### Table of calculated density, formation energy and mean nearest-neighbour distance: crystals that contain nitrogen

For 8 crystals that contain nitrogen, the density, formation energy and mean nearest-neighbour distance were calculated with SevenNet-0, using SevenNet. The results are given in the table below. The calculations do not establish that every crystal here can be made, and a few exist only on paper.

| crystal | structure | density (g/cm³) | formation energy (eV/atom) | mean nearest-neighbour distance (Å) |
|---|---|---|---|---|
| Al4Ga4P7N | Cm | 3.25 | -0.4788 | 2.271 |
| Zr3HfN4 | C2/m | 8.68 | -1.7332 | 2.269 |
| YSc4In2N7 | Cm | 5.72 | -1.2822 | 2.260 |
| Na2AgN | P4/mmm | 2.98 | 0.2046 | 2.228 |
| ZrHf3Ti2N6 | C2/m | 9.95 | -1.7747 | 2.185 |
| ZrHfTi2N4 | P4mm | 8.03 | -1.7650 | 2.112 |
| Al7GaN8 | Pmm2 | 3.57 | -1.3284 | 1.907 |
| GaBPN | P3m1 | 4.21 | -0.3261 | 1.791 |

The mean nearest-neighbour distance ranges from 1.791 Å for GaBPN to 2.271 Å for Al4Ga4P7N. Knowing the density of a crystal in this table says little about its mean nearest-neighbour distance.